The density of states near the Fermi level and defect formation energy of point defects in crystals that contain tin

The table below lists the density of states near the Fermi level and defect formation energy of 12 point defects in crystals that contain tin, all calculated with PBEsol in GPAW 26.7.0.

```json
[
  {"crystal": "Sc3SnC", "crystal structure": "Pm-3m", "defect": "Sc interstitial, cell of 36 atoms", "DOS within 0.4 eV of the Fermi level (states/eV per atom)": 0.565, "defect formation energy (eV)": 4.51},
  {"crystal": "AuPd3Sn2", "crystal structure": "P-3m1", "defect": "Pd vacancy (14-fold site), cell of 35 atoms", "DOS within 0.4 eV of the Fermi level (states/eV per atom)": 0.374, "defect formation energy (eV)": 0.76},
  {"crystal": "AuSn", "crystal structure": "NiAs type", "defect": "Sn vacancy, cell of 31 atoms", "DOS within 0.4 eV of the Fermi level (states/eV per atom)": 0.368, "defect formation energy (eV)": 1.15},
  {"crystal": "Si2Ge3Sn", "crystal structure": "P3m1", "defect": "Sn vacancy, cell of 23 atoms", "DOS within 0.4 eV of the Fermi level (states/eV per atom)": 0.257, "defect formation energy (eV)": 1.79},
  {"crystal": "Al4Cu4PdSn", "crystal structure": "Cm", "defect": "Al-on-Cu antisite (next to 4 Al, 3 Cu, 1 Pd and 2 Sn), cell of 30 atoms", "DOS within 0.4 eV of the Fermi level (states/eV per atom)": 0.255, "defect formation energy (eV)": 0.85},
  {"crystal": "SiGe2Sn", "crystal structure": "P3m1", "defect": "Si interstitial, cell of 37 atoms", "DOS within 0.4 eV of the Fermi level (states/eV per atom)": 0.208, "defect formation energy (eV)": 2.17},
  {"crystal": "Ge3Sn", "crystal structure": "P3m1", "defect": "Sn-on-Ge antisite (site 2 of 6), cell of 32 atoms", "DOS within 0.4 eV of the Fermi level (states/eV per atom)": 0.174, "defect formation energy (eV)": 0.19},
  {"crystal": "Ge6SnC", "crystal structure": "P3m1", "defect": "Ge vacancy (site 6 of 6), cell of 31 atoms", "DOS within 0.4 eV of the Fermi level (states/eV per atom)": 0.154, "defect formation energy (eV)": 1.88},
  {"crystal": "Si5Ge5SnC", "crystal structure": "Pm", "defect": "Cu interstitial, cell of 25 atoms", "DOS within 0.4 eV of the Fermi level (states/eV per atom)": 0.148, "defect formation energy (eV)": 0.21},
  {"crystal": "Ge7Sn3", "crystal structure": "R3m", "defect": "Ge-on-Sn antisite (site 1 of 3), cell of 30 atoms", "DOS within 0.4 eV of the Fermi level (states/eV per atom)": 0.112, "defect formation energy (eV)": -0.36},
  {"crystal": "Si4Ge3Sn", "crystal structure": "P3m1", "defect": "Ge-on-Si antisite (next to 1 Ge and 3 Sn), cell of 32 atoms", "DOS within 0.4 eV of the Fermi level (states/eV per atom)": 0.087, "defect formation energy (eV)": -0.08},
  {"crystal": "Ge2Sn", "crystal structure": "P-3m1", "defect": "Sn-on-Ge antisite (next to 4 Ge), cell of 24 atoms", "DOS within 0.4 eV of the Fermi level (states/eV per atom)": 0.076, "defect formation energy (eV)": -0.17}
]
```

No crystal in the table has a defect formation energy above that of the Sc interstitial in Sc3SnC, which comes to 4.51 eV, and none falls below that of the Ge-on-Sn antisite in Ge7Sn3, at −0.36 eV. On the whole, crystals with a higher defect formation energy also have a higher density of states near the Fermi level, though the rule is not strict. One pair that breaks the pattern is the Si interstitial in SiGe2Sn and the Pd vacancy in AuPd3Sn2. Although the Si interstitial in SiGe2Sn has a higher defect formation energy (2.17 eV, compared with 0.76 eV for the Pd vacancy in AuPd3Sn2), its density of states near the Fermi level is lower (0.208 states/eV per atom, compared with 0.374 states/eV per atom). Energies are quoted for neutral defects, with the pure elements serving as the source and sink of atoms.